Density of states near the Fermi level and work function of films with (100) faces

The density of states near the Fermi level and work function given below were computed for 15 films with (100) faces at the optB88-vdW level, with CP2K 2026.2 used for all runs. Geometries were taken from a previous relaxation with r2SCAN.

```
crystal         crystal structure    film  DOS within 0.2 eV of the Fermi level (states/eV per atom)  work function (eV)
NiSi(100)                    Pmmn   8.8 Å                                                      0.386                4.86
SrCu2Sb2(100)              P4/nmm   4.5 Å                                                      0.428                4.00
RuB2(100)                    Pmmn   4.3 Å                                                      0.440                5.13
WSiGe(100)                   I4mm   4.9 Å                                                      0.478                4.83
NbWSi2Ge2(100)               C2/m   8.1 Å                                                      0.558                4.43
Sr2AlPd2(100)                Fdd2   5.1 Å                                                      0.630                2.90
SrPd2Ge2(100)              I4/mmm   4.4 Å                                                      0.712                3.78
Nb2Mo3(100)                  C2/m  13.0 Å                                                      0.739                4.33
TiTa2Si2(100)              P4/mbm   9.9 Å                                                      0.762                4.49
TaWN2(100)                   Imm2   4.3 Å                                                      0.898                4.39
Nb2C(100)                    Pnma   5.4 Å                                                      1.026                3.55
Nb8Au(100)                 I4/mmm  14.5 Å                                                      1.129                4.03
Ta8Pt(100)                 I4/mmm   9.6 Å                                                      1.137                4.20
PtRu(100)                  Pmn2_1   8.2 Å                                                      1.458                5.23
W5Mo(100)                    C2/m   4.7 Å                                                      1.621                4.46
```

Within this table, work function cannot be predicted from density of states near the Fermi level in any evident way. Averaged over the 3 crystals that contain strontium, the work function comes to 3.56 eV, while the other crystals give a mean of 4.49 eV.